Density, minimum optical phonon frequency and mean nearest-neighbour distance for a set of crystals that contain titanium

Calculations with PET-OMat-S, performed in UPET, yield the density, minimum optical phonon frequency and mean nearest-neighbour distance of the 8 crystals that contain titanium listed below. The mean atomic mass given in the table is not a result of the calculations but follows directly from the chemical formula.

```
crystal     structure  density (g/cm³)  min. optical phonon at Γ (cm⁻¹)  mean nearest-neighbour distance (Å)  mean atomic mass (u)
TiPt3      Cu3Au type             17.1                           100.98                                 2.79                   158
Ti2NbCN2       I4/mmm              6.1                           157.96                                 2.13                    38
Ba2ZrTiO6       Fm-3m              6.0                            64.43                                 2.20                    51
HfTiS4             Pc              5.2                            77.59                                 2.45                    59
Ti2TaC2N        P-3m1              8.4                           137.07                                 2.17                    52
TiCu4Mo         F-43m              8.3                            99.96                                 2.56                    66
Ti2CrSiC4        P3m1              3.9                           107.94                                 1.95                    28
TiNbMo2O8        C2/m              5.3                          −673.32                                 2.01                    38
```

With respect to the mean nearest-neighbour distance, the extremes are TiPt3 at 2.79 Å and Ti2CrSiC4 at 1.95 Å. The mean nearest-neighbour distance and the mean atomic mass tend to rise together across the table. Of Ba2ZrTiO6 and Ti2TaC2N, it is Ba2ZrTiO6 that has the larger mean nearest-neighbour distance (2.20 Å, against 2.17 Å for Ti2TaC2N). Its mean atomic mass, however, is lower: 51 u against 52 u. Negative values among the phonon frequencies in the table stand for imaginary frequencies, and these mark the structure as unstable in its present form.